### Table of calculated band gap, effective electron mass and density: crystals that contain oxygen

The values in this table come from PBEsol calculations in VASP and cover the band gap, effective electron mass and density of 12 crystals that contain oxygen.

| crystal | structure | band gap (eV) | electron mass (mₑ) | density (g/cm³) |
|---|---|---|---|---|
| Ba2HfPbO6 | I4/m | 2.25 | 0.39 | 8.464 |
| Ba2SrTeO6 | R-3 | 3.40 | 0.47 | 6.191 |
| SrCaTi2O6 | P4/mmm | 1.83 | 0.53 | 4.574 |
| ScTaSn2O6 | Amm2 | 2.21 | 0.36 | 6.821 |
| SiO2 | P2_1 | 5.58 | 0.55 | 2.159 |
| ZrSi2GeN4O2 | P1 | 3.32 | 1.37 | 3.743 |
| AlCuO2 | Pna2_1 | 0.59 | 0.62 | 4.662 |
| ScTaGe2O6 | P4/mmm | 0.86 | 0.25 | 6.119 |
| Li4TeO5 | P-1 | 2.87 | 0.65 | 4.267 |
| ZrGeO4 | P-42_1m | 2.51 | 0.75 | 5.703 |
| NbAlO4 | Pmn2_1 | 2.51 | 1.25 | 3.885 |
| MgHf4ZnO10 | Amm2 | 4.36 | 0.52 | 7.618 |

Where the density is higher, the effective electron mass is mostly smaller. The tendency does not hold between ZrGeO4 and SiO2: the density is 5.703 g/cm³ for ZrGeO4 and 2.159 g/cm³ for SiO2, but the effective electron mass is 0.75 mₑ for ZrGeO4 and 0.55 mₑ for SiO2, so ZrGeO4 has the larger effective electron mass. Ba2HfPbO6 has the highest density in the table, at 8.464 g/cm³, and SiO2 the lowest, at 2.159 g/cm³.